The table that follows gives calculated values of outward shift of the neighbours, defect formation energy and maximum shift of a host atom for 7 point defects in crystals that contain antimony. All calculations were run in SevenNet with SevenNet-0.

```
crystal     crystal structure                                                                      defect  mean outward shift of neighbours (Å)  defect formation energy (eV)  max. shift of a host atom (Å)
Al6Sb3As2P               P31m                  P-on-Al antisite (next to 1 As and 3 Sb), cell of 36 atoms                                -0.058                          1.33                           0.06
AlGaInSb3                Imm2  Sb-on-In antisite, +2% biaxial strain in the (100) plane, cell of 30 atoms                                 0.072                          0.70                           0.08
In3Sb2As                 P3m1                        In vacancy (next to 3 As and 1 Sb), cell of 23 atoms                                -0.195                          1.83                           0.33
In5Sb2AsP2                R3m                  Sb-on-In antisite (next to 3 P and 1 Sb), cell of 30 atoms                                 0.078                          0.79                           0.09
K2NbSbO6                 Pmm2                                   O vacancy (site 3 of 5), cell of 29 atoms                                 0.205                          3.50                           0.31
Al4GaSbAs4                R3m                                  Al vacancy (site 2 of 4), cell of 29 atoms                                -0.211                          2.14                           0.27
BiSbTe2Se                   –                                  Se-on-Sb antisite, sheet, cell of 20 atoms                                 0.070                          0.72                           0.19
```

Ordering the crystals by defect formation energy does not bring any clear order into their values of outward shift of the neighbours. The largest outward shift of the neighbours in the table, 0.205 Å, belongs to the O vacancy in K2NbSbO6, whereas the Al vacancy in Al4GaSbAs4 has the smallest, -0.211 Å. A mean outward shift of the neighbours of -0.097 Å holds for the 4 crystals that contain arsenic, and one of 0.116 Å for all other entries.

All defects considered here are neutral. Their energies are given for atoms exchanged with the pure elements.